This table collects 9 point defects in crystals that contain copper together with their distance to the site's neighbours, change in volume per atom and substitution energy. The values come from calculations with MACE-MPA-0, run in MACE.

\begin{tabular}{lrrrrr}
\hline
crystal & crystal structure & defect & mean distance to neighbours (Å) & change in volume (\%) & substitution energy (eV) \\
\hline
KY2CuS4 & Cmcm & Pb-doped, cell of 32 atoms & 2.72 & 3.472 & 3.0 \\
Al2Cu & CdI2 type & Sn-doped, cell of 27 atoms & 2.91 & 3.208 & 0.8 \\
Ga2InCuO4 & P-6m2 & Cd-doped, cell of 32 atoms & 2.24 & 2.779 & 2.7 \\
Cu2ZnSnSe4 & I-42m & Ag-doped, cell of 32 atoms & 2.62 & 1.704 & 0.2 \\
AlCuSiSe4 & Ama2 & Ag-doped, cell of 42 atoms & 2.60 & 1.608 & 0.5 \\
CuAsS & Pnma & Mn-doped, cell of 24 atoms & 2.42 & 1.056 & 0.0 \\
VCu3S4 & P-43m & Ti-doped, cell of 32 atoms & 2.29 & 0.904 & -0.7 \\
Al4CuRu & P4/nmm & Pt-doped, cell of 24 atoms & 2.57 & 0.394 & -1.5 \\
Ba2CuHgO4 & P4/mmm & Li-doped, cell of 32 atoms & 2.05 & -0.344 & -2.1 \\
\hline
\end{tabular}

The highest substitution energy belongs to Pb-doped KY2CuS4 (3.0 eV), and the lowest to Li-doped Ba2CuHgO4 (-2.1 eV). Crystals with a larger change in volume per atom mostly have a higher substitution energy as well. The trend is not followed by Sn-doped Al2Cu and Cd-doped Ga2InCuO4. The change in volume per atom of Sn-doped Al2Cu is larger (3.208 %, against 2.779 % for Cd-doped Ga2InCuO4), while the substitution energy of Sn-doped Al2Cu, at 0.8 eV, is lower than the 2.7 eV of Cd-doped Ga2InCuO4. The defect energies are for neutral defects, with atoms exchanged with the pure elements.